**Crystals of space group Cm that contain phosphorus: density and mean nearest-neighbour distance**

The table lists density and mean nearest-neighbour distance for 10 crystals of space group Cm that contain phosphorus, calculated with PBEsol in GPAW. Mean atomic mass is fixed by the formula and is not a calculated quantity.

```
crystal	density (g/cm³)	mean atomic mass (u)	mean nearest-neighbour distance (Å)
Al5AsP4	2.6	33.4	2.38
Al3AsP2	2.8	36.3	2.38
Al2AsP	3.1	40.0	2.39
Li2AsPSe4	4.5	54.5	2.41
Zn2CdHgP2BrCl	5.1	77.6	2.41
Al5In3Bi2Sb4P2	5.2	90.4	2.57
Al2In4AsPN4	5.5	56.3	2.09
Mo2As3P	7.8	74.6	2.47
NbWAsP3	7.9	74.1	2.44
Ta2Nb4AsP5	8.4	80.3	2.52
```

Of the crystals listed, Al5In3Bi2Sb4P2 has the largest mean nearest-neighbour distance and Al2In4AsPN4 the smallest. In most cases, the larger the mean nearest-neighbour distance, the higher the mean atomic mass. The tendency does not hold for Al2AsP and Al2In4AsPN4. Although the mean nearest-neighbour distance of Al2AsP (2.39 Å) is larger than that of Al2In4AsPN4 (2.09 Å), its mean atomic mass (40.0 u) is lower than that of Al2In4AsPN4 (56.3 u).